The values of density, density of states near the Fermi level and mean nearest-neighbour distance shown here for 11 crystals that contain aluminium come from PBEsol calculations carried out in Quantum ESPRESSO. The mean atomic mass is not a calculated result. It follows directly from the chemical formula.

| crystal | structure | mean atomic mass (u) | density (g/cm³) | DOS within 0.2 eV of the Fermi level (states/eV per atom) | mean nearest-neighbour distance (Å) |
|---|---|---|---|---|---|
| Al2Cu | P2/m | 39.2 | 4.6 | 0.289 | 2.5947 |
| Al2Ni | CdI2 type | 37.6 | 4.6 | 0.415 | 2.4550 |
| Al4NiRu | R-3m | 44.6 | 4.7 | 0.545 | 2.4622 |
| AlGa2AsN4 | P-42m | 37.2 | 5.1 | 0.162 | 1.9501 |
| AlSb | R-3m | 74.4 | 5.5 | 0.524 | 3.1050 |
| AlMoN2 | P3m1 | 37.7 | 5.7 | 0.730 | 1.9039 |
| Mn3AlN | Pm-3m | 41.2 | 6.6 | 0.630 | 2.0153 |
| Al2NiAg | Heusler | 55.1 | 6.7 | 0.229 | 2.6136 |
| TaAl2 | I4/mmm | 78.3 | 8.0 | 0.663 | 2.7866 |
| TaAlCo | Cmmm | 89.0 | 10.6 | 0.783 | 2.6474 |
| Ta3Al | Pm-3n | 142.5 | 13.9 | 1.318 | 2.6490 |

Ta3Al has the highest density of states near the Fermi level in the table, at 1.318 states/eV per atom, while AlGa2AsN4 has the lowest density of states near the Fermi level, at 0.162 states/eV per atom. Broadly speaking, crystals whose density of states near the Fermi level is higher mostly have a higher density too. One exception is Al4NiRu against Al2NiAg: Al4NiRu has the higher density of states near the Fermi level (0.545 states/eV per atom against 0.229 states/eV per atom), yet its density is lower, at 4.7 g/cm³ compared with 6.7 g/cm³.